Results for crystals of three elements: band gaps

For 8 crystals of three elements, the band gaps given here were obtained from calculations with HSE06, performed in VASP. The calculations rest on crystal structures obtained beforehand by relaxation with PBE. The mean atomic mass follows from the formula of each compound and is included for reference, not as a calculated result.

| crystal | structure | band gap (eV) | mean atomic mass (u) |
|---|---|---|---|
| Na3BrCl2 | P-6m2 | 5.1 | 37 |
| HfGe3O8 | Pmmm | 2.8 | 44 |
| MgCdS2 | P3m1 | 3.0 | 50 |
| Ga2BAs3 | Imm2 | 1.2 | 63 |
| ZrHfO4 | P2_1/c | 5.3 | 56 |
| ScAlSb2 | P3m1 | 1.6 | 79 |
| LiTaO3 | R-3 | 5.9 | 47 |
| In3SbP2 | Imm2 | 0.5 | 88 |

The table shows a tendency for the band gap to decrease as the mean atomic mass increases, such that crystals with a higher mean atomic mass mostly have a smaller band gap. One deviation concerns ZrHfO4 and HfGe3O8. The mean atomic mass is higher for ZrHfO4, at 56 u against 44 u, but the band gap of ZrHfO4, 5.3 eV, is larger than that of HfGe3O8, 2.8 eV. Taken as a group, the 3 crystals that contain oxygen reach a mean band gap of 4.7 eV. The mean for the rest of the table is 2.3 eV.